Computed defect formation energy and density of states near the Fermi level for zirconium vacancies

Using PBEsol in Quantum ESPRESSO, defect formation energy and density of states near the Fermi level were calculated for 8 zirconium vacancies, and the table gives the results.

| crystal | crystal structure | defect | defect formation energy (eV) | DOS within 0.4 eV of the Fermi level (states/eV per atom) |
|---|---|---|---|---|
| Zr2Ta3 | R-3m | Zr vacancy, cell of 34 atoms | 0.468 | 1.244 |
| ZrTiH2 | Pmmm | Zr vacancy, cell of 31 atoms | 2.455 | 0.617 |
| Zr3Hf4Sn | Pmm2 | Zr vacancy (site 1 of 3), cell of 31 atoms | 2.477 | 1.029 |
| Zr2Al | P6_3/mmc | Zr vacancy (11-fold site), cell of 35 atoms | 2.668 | 0.972 |
| ZrHfTi2N4 | Pmm2 | Zr vacancy, cell of 31 atoms | 3.990 | 0.308 |
| Zr6CN5 | Cmmm | Zr vacancy (site 3 of 4), cell of 23 atoms | 4.875 | 0.206 |
| Zr2Hf2C3N | R-3m | Zr vacancy, cell of 31 atoms | 9.126 | 0.265 |
| Zr4TiC5 | C2/m | Zr vacancy (site 1 of 2), cell of 29 atoms | 9.488 | 0.300 |

In most cases, the density of states near the Fermi level is lower where the defect formation energy is higher. The Zr vacancy in Zr4TiC5 runs against this: its defect formation energy is higher than that of the Zr vacancy in Zr6CN5 (9.488 eV against 4.875 eV), yet its density of states near the Fermi level, 0.300 states/eV per atom, is higher than the 0.206 states/eV per atom of the Zr vacancy in Zr6CN5. Here every defect is neutral, and atoms are taken from or added to the pure elements.